Computed surface energy and mean nearest-neighbour distance of films that contain zinc

The table lists the surface energy and mean nearest-neighbour distance of 14 films that contain zinc, calculated with PET-OMAD-S in UPET.

```
crystal             crystal structure    film  surface energy (J/m²)  mean nearest-neighbour distance (Å)
ZnGeSeC(11-20)                    R3m   5.3 Å                  0.637                               1.9816
CdZnS2(11-20)                    P3m1   5.9 Å                  0.398                               2.3239
MgZnCd2S4(11-20)                 P3m1   4.0 Å                  0.374                               2.3556
ZnCd2Se2S(010)                     Cm   4.2 Å                  0.314                               2.3705
Zn2Cd3Se2S3(11-20)                R3m   8.1 Å                  0.392                               2.3819
Mg3ZnS4(11-20)                   R-3m   3.6 Å                  0.390                               2.3933
ZnSe(110)                 zinc blende  13.9 Å                  0.395                               2.4093
ZnIn4P4S(11-20)                   R3m   8.2 Å                  0.621                               2.4466
ZnTe(10-10)                  wurtzite   7.5 Å                  0.277                               2.5652
ZnPt(110)                      P4/mmm  10.2 Å                  1.702                               2.6190
Zn2AgAu(110)                  Heusler   6.6 Å                  0.945                               2.6837
MgZnCdTe3(10-10)               P6_3mc  11.6 Å                  0.247                               2.6889
ZnCd3HgTe5(11-20)                 R3m   4.6 Å                  0.206                               2.6936
Sc2ZnPt(110)                  Heusler   9.3 Å                  1.235                               2.7005
```

In this table, the surface energy and the mean nearest-neighbour distance vary largely independently of each other. Crystals that contain cadmium, 6 in number, have a mean surface energy of 0.322 J/m², whereas the others have one of 0.775 J/m².